Below are 12 crystals that contain carbon. The densities of states near the Fermi level in the table come from RPBE calculations run in GPAW. These runs start from structures that had already been relaxed with PBE. The mean atomic mass is not a calculated result. It follows directly from the chemical formula.

\begin{tabular}{lrrr}
\hline
crystal & structure & DOS within 0.2 eV of the Fermi level (states/eV per atom) & mean atomic mass (u) \\
\hline
Co2TeC & Pmn2\_1 & 0.658 & 64 \\
VWC & Pmn2\_1 & 0.538 & 82 \\
YNiC2 & Amm2 & 0.313 & 43 \\
Zr4CN3 & Cmmm & 0.289 & 52 \\
TaSiC2 & P6\_3mc & 0.347 & 58 \\
Si3C & R3m & 0.183 & 24 \\
ZrWC2 & R-3m & 0.293 & 75 \\
ZrMoC2 & R-3m & 0.331 & 53 \\
Ge2Sn5C3 & P3m1 & 0.220 & 77 \\
Co2SeC & Pmn2\_1 & 0.696 & 52 \\
Co2CS & Pmn2\_1 & 0.759 & 40 \\
ZrNbC2 & R-3m & 0.322 & 52 \\
\hline
\end{tabular}

There is no clear trend between the mean atomic mass and the density of states near the Fermi level here. The extremes of the density of states near the Fermi level are Co2CS at 0.759 states/eV per atom and Si3C at 0.183 states/eV per atom.

Compare ZrMoC2 and Co2SeC: almost equal in mean atomic mass (53 u vs. 52 u), yet the density of states near the Fermi level differs clearly (0.331 states/eV per atom vs. 0.696 states/eV per atom). For the 3 crystals that contain cobalt, the mean density of states near the Fermi level comes to 0.704 states/eV per atom, compared with 0.315 states/eV per atom for all other entries.